Calculated change in volume per atom and substitution energy for 6 point defects in crystals that contain lithium. Method: PBEsol. Code: unnamed code.

```
crystal     crystal structure                      defect  change in volume (%)  substitution energy (eV)
Li3Bi                   Fm-3m  Cd-doped, cell of 32 atoms                 2.788                      1.39
LiTaO3                    R3c  As-doped, cell of 40 atoms                 2.274                      5.86
Li2O             antifluorite   H-doped, cell of 48 atoms                 2.042                      7.23
LiLa2FeO6                 R-3  Ru-doped, cell of 40 atoms                 1.966                      1.11
LiPd2Sn               Heusler  Zn-doped, cell of 32 atoms                 0.494                      0.39
Ac4LiHgGe2               R-3m  Al-doped, cell of 32 atoms                −0.119                      0.61
```

- Most crystals here follow one pattern. The larger the change in volume per atom, the higher the substitution energy. A few break it.
- Not all pairs follow. For Cd-doped Li3Bi, change in volume per atom is 2.788 % and substitution energy is 1.39 eV. For H-doped Li2O, change in volume per atom is 2.042 % and substitution energy is 7.23 eV. So the larger change in volume per atom comes with the lower substitution energy here.
- Average change in volume per atom: 2.094 % over the 3 crystals that contain oxygen, 1.054 % over all others.
- For change in volume per atom, Cd-doped Li3Bi is at the top with 2.788 % and Al-doped Ac4LiHgGe2 at the bottom with −0.119 %.

The defect energies use the pure elements as the source and sink of atoms. All defects are neutral.